For 8 films with (100) faces, the density of states near the Fermi level and work function were calculated with WC, using SIESTA, and are collected in the table below. The geometry of each crystal was taken from a previous relaxation with PBEsol.

| crystal | crystal structure | film | DOS within 0.2 eV of the Fermi level (states/eV per atom) | work function (eV) |
|---|---|---|---|---|
| Zr5CN4(100) | C2/m | 4.7 Å | 0.496 | 3.383 |
| TaNb3S8(100) | Cmmm | 8.5 Å | 0.699 | 5.210 |
| LaMnRuSi2(100) | I-4m2 | 4.1 Å | 0.877 | 3.328 |
| TaNbVWO8(100) | Imm2 | 10.0 Å | 0.447 | 3.909 |
| HfVO4(100) | P-42_1m | 4.7 Å | 0.454 | 4.650 |
| TaWN2(100) | Pmn2_1 | 9.2 Å | 0.395 | 3.660 |
| BaSrSi4(100) | I-4m2 | 9.0 Å | 0.363 | 2.527 |
| CuAuSn8(100) | C222 | 12.9 Å | 0.469 | 4.107 |

The largest work function belongs to TaNb3S8(100), at 5.210 eV. The smallest work function belongs to BaSrSi4(100), at 2.527 eV. In this table, the work function and the density of states near the Fermi level show no clear relation to each other. Zr5CN4(100) and LaMnRuSi2(100) almost share a work function (3.383 eV, 3.328 eV), while their density of states near the Fermi level values, 0.496 states/eV per atom and 0.877 states/eV per atom, lie clearly apart.